**Density and mean nearest-neighbour distance for a set of crystals that contain bromine**

The following table covers 12 crystals that contain bromine. The density and mean nearest-neighbour distance given there were calculated in the chgnet package with CHGNet 0.3.0. The mean atomic mass follows from the formula alone and was not calculated.

| crystal | structure | density (g/cm³) | mean nearest-neighbour distance (Å) | mean atomic mass (u) |
|---|---|---|---|---|
| AgBr | rock salt | 6.2 | 2.937 | 93.9 |
| Ba2BrN | R-3m | 5.0 | 2.997 | 92.1 |
| MgSnPbBr6 | P312 | 4.7 | 2.769 | 92.2 |
| Cs2SnPbBr6 | P4/mmm | 4.2 | 3.201 | 107.1 |
| CaFeBrO2 | C2/m | 3.9 | 2.244 | 41.6 |
| K2IBr | P4/mmm | 3.2 | 3.580 | 71.2 |
| RbBr | rock salt | 3.1 | 3.531 | 82.7 |
| CaBrCl | half-Heusler | 3.1 | 3.015 | 51.8 |
| Mg4PBr5 | P-62m | 3.1 | 2.604 | 52.8 |
| KBrO3 | R3m | 3.0 | 1.939 | 33.4 |
| Na2BrF | Pmmn | 2.9 | 2.517 | 36.2 |
| Li6Br3N | I4/m | 2.7 | 2.163 | 29.5 |

The mean nearest-neighbour distance is largest for K2IBr and smallest for KBrO3, at 3.580 Å and 1.939 Å. The mean atomic mass and the mean nearest-neighbour distance tend to rise together: crystals with a higher mean atomic mass mostly show a larger mean nearest-neighbour distance. This does not hold for AgBr and K2IBr. The mean atomic mass of AgBr is higher, at 93.9 u against 71.2 u, but its mean nearest-neighbour distance is smaller, at 2.937 Å against 3.580 Å.